Density of states near the Fermi level, density, formation energy and volume per atom of crystals that contain rhodium

Here we have 11 crystals that contain rhodium, and for each one the table lists the density of states near the Fermi level, density, formation energy and volume per atom, all calculated with LDA in GPAW.

```
crystal	structure	DOS within 0.2 eV of the Fermi level (states/eV per atom)	density (g/cm³)	formation energy (eV/atom)	volume per atom (Å³)
RhPb	CsCl type	1.1	14.377	0.089	17.91
RhPb	P6/mmm	0.4	12.804	-0.103	20.11
NbRh3	Cu3Au type	0.5	11.938	-0.555	13.97
MnCoRhGe	F-43m	0.4	9.842	-0.209	12.21
AlCuRh2	P4/mmm	1.0	9.793	-0.511	12.56
YRh3B	Pm-3m	0.7	9.678	-0.775	14.02
LaRh2Ge2	I4/mmm	0.5	9.114	-0.930	17.85
AlRh	NiAs type	0.7	7.950	-0.731	13.57
Al3NiRhRu	P4mm	0.3	7.638	-0.827	12.45
SrRh2P2	I4/mmm	0.6	6.737	-0.995	17.52
TiAl5Rh	P4/mmm	0.4	4.369	-0.568	15.51
```

If we look down the formation energy column, RhPb (CsCl type) has the highest formation energy, 0.089 eV/atom, while SrRh2P2 has the lowest formation energy, -0.995 eV/atom. On the whole, density and formation energy go up together, in the sense that crystals whose density is higher mostly have a higher formation energy. One exception is LaRh2Ge2 against TiAl5Rh: LaRh2Ge2 has the higher density (9.114 g/cm³ against 4.369 g/cm³), yet its formation energy is lower, -0.930 eV/atom against -0.568 eV/atom. A pair worth pointing out is MnCoRhGe and YRh3B, whose density is nearly equal at 9.842 g/cm³ and 9.678 g/cm³ while their formation energy clearly isn't, at -0.209 eV/atom and -0.775 eV/atom.

Here the method is LDA, which usually gives slightly smaller volumes than measured and therefore slightly high densities.